## Films that contain cadmium: ionisation energy and minimum direct gap

The table lists the ionisation energy and minimum direct gap of 11 films that contain cadmium, calculated with r2SCAN in GPAW.

| crystal | crystal structure | film | ionisation energy (eV) | minimum direct gap (eV) |
|---|---|---|---|---|
| KCdSb(100) | P4/nmm | 4.8 Å | 2.98 | 0.905 |
| CdBiS2Br(100) | C2/m | 13.3 Å | 5.37 | 1.183 |
| MgCdSe2(11-20) | R-3m | 3.9 Å | 5.61 | 1.685 |
| MgCdHgTe3(010) | Imm2 | 9.2 Å | 5.56 | 1.703 |
| Cd2TeS(11-20) | R3m | 6.5 Å | 5.75 | 1.887 |
| MgCd2Te2Se(010) | Cm | 11.2 Å | 5.87 | 2.133 |
| Cd3Se2S(010) | Cmc2_1 | 3.7 Å | 5.87 | 2.194 |
| ZnBeCdSe3(11-20) | P3m1 | 5.9 Å | 6.05 | 2.466 |
| MgCd2S3(100) | Pmn2_1 | 6.1 Å | 6.26 | 2.624 |
| CaCd2C3N6(010) | C2/m | 5.3 Å | 5.37 | 2.864 |
| MgCdS2(11-20) | R3m | 4.1 Å | 6.66 | 3.250 |

Of all entries, MgCdS2(11-20) reaches the highest ionisation energy with 6.66 eV, while KCdSb(100) stays at 2.98 eV, the lowest value listed. Crystals with a larger minimum direct gap mostly have a higher ionisation energy as well. An exception appears with CaCd2C3N6(010), whose minimum direct gap of 2.864 eV exceeds that of MgCd2Te2Se(010) (2.133 eV). Its ionisation energy, 5.37 eV, is nevertheless lower than that of MgCd2Te2Se(010), 5.87 eV.